### Results table: density of states near the Fermi level, mean nearest-neighbour distance and work function of films with (001) faces

Calculated with PBEsol in the unnamed plane-wave code, the density of states near the Fermi level, mean nearest-neighbour distance and work function of 6 films with (001) faces are collected in the table below.

```
crystal        crystal structure                     film  DOS within 0.2 eV of the Fermi level (states/eV per atom)  mean nearest-neighbour distance (Å)  work function (eV)
TiSiGe(001)                    –   9 Å, Ge at the surface                                                       0.81                                 2.53                 3.9
Al2Co3Si(001)                  –  12 Å, Si at the surface                                                       0.82                                 2.40                 5.1
WO2(001)                  rutile                    9.3 Å                                                       0.31                                 1.95                 3.4
ZrVP(001)                   Pnma                    7.8 Å                                                       0.83                                 2.48                 3.9
ThCo(001)                      –   8 Å, Co at the surface                                                       0.91                                 2.56                 3.4
LaTiGe2(001)                Cmcm                    8.3 Å                                                       1.10                                 2.69                 3.5
```

At the top of the density of states near the Fermi level range sits LaTiGe2(001) with 1.10 states/eV per atom. At the bottom is WO2(001) with 0.31 states/eV per atom. By and large, density of states near the Fermi level increases along with mean nearest-neighbour distance across these crystals. Compare TiSiGe(001) with Al2Co3Si(001). The mean nearest-neighbour distance of TiSiGe(001) is larger (2.53 Å against 2.40 Å), yet its density of states near the Fermi level (0.81 states/eV per atom) is lower than that of Al2Co3Si(001) (0.82 states/eV per atom).